Calculations with PW91 in FLEUR yield the density of states near the Fermi level and Fermi velocity of the 10 crystals of two elements in the table. Before these calculations, the structures were relaxed with r2SCAN. The mean atomic mass is not a result of the calculations but follows from the formula.

```
crystal	mean atomic mass (u)	DOS within 0.2 eV of the Fermi level (states/eV per atom)	mean Fermi velocity (×10⁵ m/s)
Al2Cu (I4/mmm)	39.2	0.3	11.5
NbN (rock salt)	53.5	0.5	8.2
TiGe2 (I4/mmm)	64.4	0.9	4.2
AlPd (CsCl type)	66.7	0.3	10.5
SnS (P4_2/mmc)	75.4	0.5	4.4
NbRu2 (I4/mmm)	98.3	0.8	4.3
WN (WC type)	98.9	0.5	7.1
Ru2Mo (I4/mmm)	99.4	1.3	4.3
W3Mo (R-3m)	161.9	0.5	7.7
AgPt3 (Cu3Au type)	173.3	0.9	4.2
```

As a tendency, crystals whose Fermi velocity is higher have a lower density of states near the Fermi level. The tendency does not hold for Ru2Mo and TiGe2: the Fermi velocity of Ru2Mo is higher (4.3 ×10⁵ m/s against 4.2 ×10⁵ m/s), but its density of states near the Fermi level, 1.3 states/eV per atom, is higher than that of TiGe2, 0.9 states/eV per atom.